Below are the change in volume per atom and maximum atomic spin moment of 12 point defects in crystals that contain cobalt. None of these values is measured: each was calculated with PBE, using Quantum ESPRESSO.

```
crystal    crystal structure                                               defect  change in volume (%)  max. spin moment of an atom (μB)
CaCo2As2              I4/mmm                                               10% Ge                  -0.1                              0.69
CaCo4O8                 R-3m                            F-doped, cell of 26 atoms                   0.2                              0.41
CoPtO2                  R-3m  14.3% Fe, −2.25% biaxial strain in the (0001) plane                   0.2                              0.70
FeCo               CsCl type                           Mn-doped, cell of 32 atoms                   0.3                              3.11
Co8Ni3Ir3               P3m1                                             12.5% Fe                   0.6                              2.68
FeCo2Si              Heusler                                               25% Ge                   1.5                              2.85
Co                       fcc                                              3.7% Ru                   1.7                              1.82
Co2SiO4               spinel                           Ga-doped, cell of 28 atoms                   2.0                              2.57
Al2CoCu               P4/mmm                                               25% Ru                   2.0                              0.36
CoSe2                   Pa-3                                             6.25% Te                   2.0                              0.89
Fe7Co                  Im-3m                           Au-doped, cell of 32 atoms                   3.0                              2.62
LaCo2Ge2              I4/mmm                                               25% Bi                   8.4                              0.88
```

In this table there is no clear relation between the change in volume per atom and the maximum atomic spin moment. The largest change in volume per atom here is that of LaCo2Ge2 with 25% Bi, 8.4 %, and the smallest is found for CaCo2As2 with 10% Ge, -0.1 %.